Volume per atom and shear modulus of crystals that contain mercury

For 9 crystals that contain mercury I ran PET-MAD-S 1.6 calculations in UPET to get the volume per atom and shear modulus. The values are in the table. The mean atomic mass is not a result of the calculations. It follows from the formula.

| crystal | structure | volume per atom (Å³) | mean atomic mass (u) | shear modulus (GPa) |
|---|---|---|---|---|
| Hg4Te2SeS | Cm | 31.64 | 146 | 12 |
| Hg2SeS | P-4m2 | 27.93 | 128 | 13 |
| Hg2SeS | Cm | 27.94 | 128 | 14 |
| MgCdHg2Se4 | Pmm2 | 28.64 | 107 | 14 |
| SrHg2 | P6/mmm | 28.69 | 163 | 15 |
| Hg5Te4S | I4/mmm | 27.26 | 155 | 19 |
| ZnHg2S3 | Imm2 | 23.70 | 94 | 19 |
| MgZn2Hg3S6 | P3m1 | 23.26 | 79 | 19 |
| Zn3Hg2Se2S3 | R3m | 23.29 | 85 | 23 |

On the whole the shear modulus falls as the volume per atom rises, with some exceptions. I note SrHg2 as an exception. Against Hg2SeS (P-4m2), it has the larger volume per atom (28.69 Å³ against 27.93 Å³), while its shear modulus is higher (15 GPa against 13 GPa). Averaged over the 3 crystals that contain zinc, the shear modulus is 20 GPa. For the rest it is 14 GPa. I get the lowest shear modulus for Hg4Te2SeS (12 GPa) and the highest shear modulus for Zn3Hg2Se2S3 (23 GPa). Whether every crystal here can be made is not something these calculations show. Some are only on paper.